Below are the work function and density of states near the Fermi level for 11 films with (001) faces. I computed every value with r2SCAN in the unnamed code. The crystal structures had been relaxed with PBE before these calculations.

| crystal | crystal structure | film | work function (eV) | DOS within 0.2 eV of the Fermi level (states/eV per atom) |
|---|---|---|---|---|
| TiPt8(001) | I4/mmm | 3.9 Å | 5.529 | 1.1 |
| AlCo(001) | P2_13 | 6.9 Å | 4.540 | 1.1 |
| Fe(001) | bcc | 12.7 Å | 3.739 | 0.6 |
| Ta3SiGe5(001) | C2 | 13.5 Å | 4.548 | 0.5 |
| SrAg2Hg(001) | Cmcm | 3.8 Å | 4.060 | 0.5 |
| TiAl5Co(001) | – | 13 Å, Ti at the surface | 3.400 | 0.5 |
| Al5GaCo(001) | – | 13 Å, Ga at the surface | 4.221 | 0.4 |
| AlCu(001) | C2/m | 4.3 Å | 4.579 | 0.4 |
| Al6Co(001) | – | 13 Å, Al at the surface | 4.070 | 0.4 |
| Ni2RuSi6(001) | Immm | 17.5 Å | 5.053 | 0.4 |
| MnTe2(001) | – | 8 Å, Mn at the surface | 5.118 | 0.4 |

The work function of TiPt8(001), 5.529 eV, is the largest work function here, while that of TiAl5Co(001), 3.400 eV, is the smallest work function. The work function does not follow the density of states near the Fermi level in any obvious way here. Averaged over the 4 crystals that contain cobalt, the work function is 4.058 eV. For the rest it is 4.661 eV.